Using VASP 6.6.1 at the PBE level, the defect formation energy, outward shift of the neighbours and maximum shift of a host atom were obtained for 9 potassium vacancies in crystals that contain oxygen. They are listed below.

| crystal | crystal structure | defect | defect formation energy (eV) | mean outward shift of neighbours (Å) | max. shift of a host atom (Å) |
|---|---|---|---|---|---|
| K2TaNbO6 | P4/mmm | K vacancy, cell of 29 atoms | 4.14 | 0.022 | 0.098 |
| KNbO3 | Amm2 | K vacancy, cell of 29 atoms | 4.29 | 0.023 | 0.051 |
| KTaO3 | P4/mmm | K vacancy, −1% biaxial strain in the (001) plane, cell of 29 atoms | 4.08 | 0.024 | 0.033 |
| KIO4 | I4_1/a | K vacancy, cell of 23 atoms | 6.14 | 0.054 | 0.155 |
| KNa2AuO2 | Pnnm | K vacancy, cell of 23 atoms | 2.40 | 0.141 | 0.155 |
| K6Si2O7 | P2_1/c | K vacancy (site 1 of 3), cell of 29 atoms | 3.18 | 0.165 | 0.513 |
| KBe2BO3F2 | R32 | K vacancy, cell of 35 atoms | 6.23 | 0.177 | 0.191 |
| RbKSn2O3 | R-3m | K vacancy, cell of 27 atoms | 2.34 | 0.180 | 0.180 |
| Rb3K3Au2O2 | P-4m2 | K vacancy (site 1 of 2), cell of 29 atoms | 1.39 | 0.308 | 0.592 |

The maximum shift of a host atom ranges from 0.033 Å for the K vacancy in KTaO3 to 0.592 Å for the K vacancy in Rb3K3Au2O2. On the whole, the outward shift of the neighbours is larger where the maximum shift of a host atom is larger. The tendency does not hold for the K vacancy in K2TaNbO6 and the K vacancy in KTaO3. Although the K vacancy in K2TaNbO6 has the larger maximum shift of a host atom of the two (0.098 Å, 0.033 Å), its outward shift of the neighbours of 0.022 Å is smaller than the 0.024 Å of the K vacancy in KTaO3. The defects carry no charge, and the atoms added or removed are exchanged with the pure elements.